# Computed volume per atom and formation energy of crystals of four elements

The table below covers 11 crystals of four elements. Its columns give the volume per atom and formation energy. None of these values was measured. They come from PBEsol calculations in SIESTA.

```
crystal     structure  volume per atom (Å³)  formation energy (eV/atom)
LuYAl2O6        I-42m                  10.0                      -3.520
Li4Al3GaO8         C2                  10.8                      -2.579
Al4CSN2         I-42m                  12.8                      -0.963
BaCaTa2O6      P4/mmm                  13.1                      -3.075
Zr2TiSnO8        C222                  13.6                      -2.928
CsRbSb2O6       Fm-3m                  14.2                      -1.430
K3Bi2SbO9      P4/mmm                  15.0                      -1.187
GaIn3AsN3        P3m1                  17.4                      -0.027
In2H2ClF3        Fmmm                  18.3                      -1.325
In2CdGeP4       I-42m                  24.2                      -0.131
SnPbSeS        P4/mmm                  26.7                      -0.554
```

GaIn3AsN3 has the highest formation energy in the table, at -0.027 eV/atom. LuYAl2O6 has the lowest formation energy, at -3.520 eV/atom. Compare the formation energy with the volume per atom. On the whole, a higher formation energy comes with a larger volume per atom. Al4CSN2 and CsRbSb2O6 break the pattern. Al4CSN2 has the higher formation energy, at -0.963 eV/atom against -1.430 eV/atom. Its volume per atom, 12.8 Å³, is smaller than the 14.2 Å³ of CsRbSb2O6. Among the crystals that contain oxygen, 6 in all, the mean formation energy is -2.453 eV/atom. Among the others it is -0.600 eV/atom.